Listed here are 10 point defects in crystals that contain oxygen with their distance to the site's neighbours and change in volume per atom. These are calculated values, obtained with HISS+SOC in the unnamed code, not measurements.

| crystal | crystal structure | defect | mean distance to neighbours (Å) | change in volume (%) |
|---|---|---|---|---|
| Ta2O5 | Pmmn | 25% V | 1.92 | -3.30 |
| MgBi2O6 | P4_2/mnm | 12.5% As | 1.86 | -3.25 |
| BaTiO3 | R3m | Ca-doped, cell of 45 atoms | 2.78 | -1.35 |
| LaAsO4 | I4_1/a | P-doped, cell of 60 atoms | 1.54 | -0.66 |
| Bi2SeO2 | I4/mmm | 7.69% Te | 3.56 | 0.84 |
| La2Zn2SbAsO2 | P4mm | Cd-doped, cell of 32 atoms | 2.86 | 1.08 |
| Bi2TeO2 | I4/mmm | 25% Sb | 2.10 | 1.63 |
| BaMg2P2O8 | R-3 | 25% As | 1.67 | 2.08 |
| ZnAl2O4 | spinel | 25% Se | 2.13 | 3.75 |
| IrO2 | P4_2/mnm | Ca-doped, cell of 24 atoms | 2.17 | 4.02 |

Sorting the table by the distance to the site's neighbours leaves the change in volume per atom without any clear pattern. The largest change in volume per atom in the table belongs to Ca-doped IrO2 (4.02 %). The smallest change in volume per atom belongs to Ta2O5 with 25% V (-3.30 %).